**Defect formation energy, maximum shift of a host atom and outward shift of the neighbours across a set of hafnium vacancies**

Here are 10 hafnium vacancies with their defect formation energy, maximum shift of a host atom and outward shift of the neighbours. Every value comes from an r2SCAN calculation in the unnamed plane-wave code.

| crystal | crystal structure | defect | defect formation energy (eV) | max. shift of a host atom (Å) | mean outward shift of neighbours (Å) |
|---|---|---|---|---|---|
| HfAl2 | P6_3/mmc | Hf vacancy, cell of 35 atoms | 1.5 | 0.07 | 0.0 |
| HfN | I4/mmm | Hf vacancy, +0.75% biaxial strain in the (001) plane, cell of 31 atoms | -2.1 | 0.08 | 0.1 |
| HfTa4C5 | R-3m | Hf vacancy, cell of 39 atoms | 6.0 | 0.10 | 0.1 |
| HfTi3CN3 | R3m | Hf vacancy, cell of 31 atoms | 4.7 | 0.10 | 0.1 |
| Zr2Hf2N3 | R3m | Hf vacancy (3-fold site), −0.8% biaxial strain in the (0001) plane, cell of 27 atoms | 2.9 | 0.11 | 0.1 |
| CaHfNi2C2 | P-4m2 | Hf vacancy, cell of 23 atoms | 5.7 | 0.11 | 0.0 |
| Hf2CN | P-3m1 | Hf vacancy, cell of 35 atoms | 6.1 | 0.15 | 0.1 |
| HfTa2Si6 | C222 | Hf vacancy, cell of 35 atoms | 4.1 | 0.16 | -0.1 |
| HfTiSe4 | Pc | Hf vacancy, cell of 23 atoms | 6.0 | 0.80 | 0.1 |
| Hf2SeS3 | – | Hf vacancy (next to 5 S and 1 Se), sheet, cell of 35 atoms | 7.5 | 2.12 | -0.3 |

Sort by maximum shift of a host atom and the defect formation energy mostly climbs along, though a few crystals step out of line. Take the Hf vacancy in HfTa2Si6 and the Hf vacancy in HfTa4C5: the maximum shift of a host atom is larger for the Hf vacancy in HfTa2Si6 (0.16 Å against 0.10 Å), but the defect formation energy is lower (4.1 eV against 6.0 eV). The Hf vacancy in Zr2Hf2N3 and the Hf vacancy in HfTi3CN3 break the trend too: the Hf vacancy in Zr2Hf2N3 has the larger maximum shift of a host atom, 0.11 Å against 0.10 Å, yet its defect formation energy is lower, 2.9 eV against 4.7 eV. The Hf vacancy in Hf2SeS3 has the largest maximum shift of a host atom in the table, 2.12 Å, while the Hf vacancy in HfAl2 has the smallest, 0.07 Å.

We treat the defects as neutral, with energies for atoms exchanged with the pure elements.